Each row is one of 15 crystals of space group R3m. The columns hold elastic constant C11, band gap and minimum optical phonon frequency. The values come from PBEsol calculations run in Quantum ESPRESSO.

<table>
<tr><th>crystal</th><th>C11 (GPa)</th><th>band gap (eV)</th><th>min. optical phonon at Γ (cm⁻¹)</th></tr>
<tr><td>Sr2ClF3</td><td>85.0</td><td>5.9</td><td>67</td></tr>
<tr><td>CsClO3</td><td>33.5</td><td>5.2</td><td>69</td></tr>
<tr><td>CsBrO3</td><td>38.3</td><td>3.9</td><td>70</td></tr>
<tr><td>HfGeO3</td><td>248.4</td><td>3.6</td><td>161</td></tr>
<tr><td>GaAsO3</td><td>219.1</td><td>2.6</td><td>189</td></tr>
<tr><td>HfSiGe4N8</td><td>425.0</td><td>1.9</td><td>146</td></tr>
<tr><td>ZnAlAsSe</td><td>121.1</td><td>1.3</td><td>60</td></tr>
<tr><td>Tl3SbSe3</td><td>36.9</td><td>0.8</td><td>28</td></tr>
<tr><td>MgCdO2</td><td>149.5</td><td>0.7</td><td>86</td></tr>
<tr><td>InBSbP</td><td>142.0</td><td>0.4</td><td>63</td></tr>
<tr><td>AlBBiAs</td><td>144.2</td><td>0.3</td><td>65</td></tr>
<tr><td>AlBSbN</td><td>215.7</td><td>0.0</td><td>81</td></tr>
<tr><td>Al2TeC</td><td>134.3</td><td>0.0</td><td>108</td></tr>
<tr><td>Ga4SbAs2P</td><td>119.4</td><td>0.0</td><td>40</td></tr>
<tr><td>InCdSbS</td><td>76.8</td><td>0.0</td><td>34</td></tr>
</table>

The minimum optical phonon frequency ranges from 28 cm⁻¹ for Tl3SbSe3 to 189 cm⁻¹ for GaAsO3. Crystals with a higher elastic constant C11 mostly have a higher minimum optical phonon frequency as well. Ga4SbAs2P and CsClO3 are one exception to this. The elastic constant C11 of Ga4SbAs2P is higher (119.4 GPa against 33.5 GPa). Its minimum optical phonon frequency is lower (40 cm⁻¹ against 69 cm⁻¹). The mean minimum optical phonon frequency is 49 cm⁻¹ for the 5 crystals that contain antimony. For the remaining crystals it is 102 cm⁻¹. GaAsO3 and AlBSbN have nearly the same elastic constant C11, 219.1 GPa and 215.7 GPa. Their minimum optical phonon frequencies differ clearly, at 189 cm⁻¹ and 81 cm⁻¹.